For 8 crystals of space group P-62m, the effective electron mass, effective hole mass and mean nearest-neighbour distance were calculated with r2SCAN, using VASP. The results are given in the following table.

| crystal | electron mass (mₑ) | hole mass (mₑ) | mean nearest-neighbour distance (Å) |
|---|---|---|---|
| Rb5NaSe3 | 0.3 | 0.87 | 3.16 |
| CsS | 0.6 | 2.03 | 2.80 |
| NaCaP | 0.3 | 0.53 | 2.90 |
| KS | 0.5 | 1.90 | 2.65 |
| K5NaSe3 | 0.3 | 1.53 | 3.07 |
| Ba3SrCa2O6 | 0.7 | 1.00 | 2.54 |
| Ba3Sr2CaO6 | 0.7 | 0.96 | 2.57 |
| Ba2H3NO6 | 3.4 | 1.39 | 1.37 |

Of all entries, Rb5NaSe3 has the largest mean nearest-neighbour distance (3.16 Å) and Ba2H3NO6 the smallest (1.37 Å). In general, the effective electron mass is smaller where the mean nearest-neighbour distance is larger. Against the tendency, CsS shows a larger mean nearest-neighbour distance than KS (2.80 Å against 2.65 Å) together with a larger effective electron mass (0.6 mₑ against 0.5 mₑ).